## Computed values of density and volume per atom for crystals that contain oxygen

For 14 crystals that contain oxygen, the density and volume per atom were calculated with PBE in VASP, and the results are collected in the following table. No calculation enters the mean atomic mass, which is fixed by the formula of each crystal.

```
crystal	structure	density (g/cm³)	volume per atom (Å³)	mean atomic mass (u)
La2Hf2O	P4/mmm	9.73	22.2	130.2
Bi2Te2O3	P1	6.61	25.9	103.0
Ni2Te2O	I4/mmm	7.29	17.7	77.7
SnO	P1	5.98	18.7	67.4
InCuO	P-6m2	7.00	15.4	64.8
Ta3Au2AsO13	P6/mmm	6.33	16.8	64.2
ZnBe2Te2O	P-3m1	4.72	20.8	59.1
Ga4O	Pm-3m	5.50	17.8	59.0
CoPdO2	R-3m	7.77	10.5	49.3
CuO	WC type	6.82	9.7	39.8
NaCaGaS3O12	R3c	2.69	14.4	23.4
AlO4	F-43m	3.23	9.3	18.2
MgO5	P4/mmm	2.83	10.2	17.4
BO3	Cu3Au type	3.05	8.0	14.7
```

Among the crystals listed, Bi2Te2O3 has the largest volume per atom, at 25.9 Å³, whereas the smallest volume per atom, 8.0 Å³, belongs to BO3. Crystals with a higher mean atomic mass tend to have a larger volume per atom as well. An exception is provided by Ni2Te2O and ZnBe2Te2O. The mean atomic mass is higher for Ni2Te2O, at 77.7 u compared with 59.1 u, yet the volume per atom of Ni2Te2O is smaller, at 17.7 Å³ compared with 20.8 Å³. A further exception is provided by InCuO and Ga4O. The higher mean atomic mass is found for InCuO (64.8 u against 59.0 u), yet its volume per atom of 15.4 Å³ is smaller than the 17.8 Å³ obtained for Ga4O. A mean volume per atom of 21.5 Å³ is obtained for the 3 crystals that contain tellurium, as compared with 13.9 Å³ for the others.